For 18 crystals that contain iron, the density of states near the Fermi level and degree of spin polarisation near the Fermi level were calculated with PBE in SIESTA. The results are given in the following table. The geometries were taken from an earlier relaxation with PBEsol. It should be kept in mind that the mean atomic mass follows from the composition and was not calculated.

| crystal | structure | mean atomic mass (u) | DOS within 0.2 eV of the Fermi level (states/eV per atom) | degree of spin polarisation (%) |
|---|---|---|---|---|
| FeNiSbBr | P3m1 | 79.05 | 1.27 | 61.26 |
| FeNi2Pt2 | Imm2 | 112.68 | 1.07 | 61.08 |
| Fe3Ni4Pt | R-3m | 74.67 | 0.96 | 68.53 |
| MnFe6Co | R-3m | 56.12 | 0.87 | 36.77 |
| Fe2Ni3Pt3 | P4mm | 109.13 | 0.84 | 53.73 |
| Hf2FePt3 | R-3m | 166.34 | 0.82 | 54.39 |
| FePd2Pt | Heusler | 115.94 | 0.76 | 25.98 |
| Fe2Ni | I4/mmm | 56.79 | 0.75 | 33.92 |
| CrFeB2 | Pmc2_1 | 32.37 | 0.71 | 3.38 |
| MnAl2FePt4 | R-3m | 118.13 | 0.68 | 40.39 |
| Fe2CoPd | P4/mmm | 69.26 | 0.67 | 58.95 |
| Ti4FeCoIr2 | R-3m | 86.34 | 0.61 | 48.87 |
| FeCoB2 | Pmn2_1 | 34.10 | 0.58 | 69.10 |
| FeMoB2 | Pmc2_1 | 43.35 | 0.57 | 38.42 |
| LaFeO3 | Imma | 48.55 | 0.51 | 55.95 |
| MnFeB2 | Pmc2_1 | 33.10 | 0.48 | 60.50 |
| FeGe2 | I4/mcm | 67.03 | 0.45 | 17.23 |
| FeRuBi2O6 | P4/mmm | 67.09 | 0.41 | 48.53 |

Comparing degree of spin polarisation near the Fermi level with density of states near the Fermi level across the table does not reveal a consistent trend. The degree of spin polarisation near the Fermi level ranges from 3.38 % for CrFeB2 to 69.10 % for FeCoB2.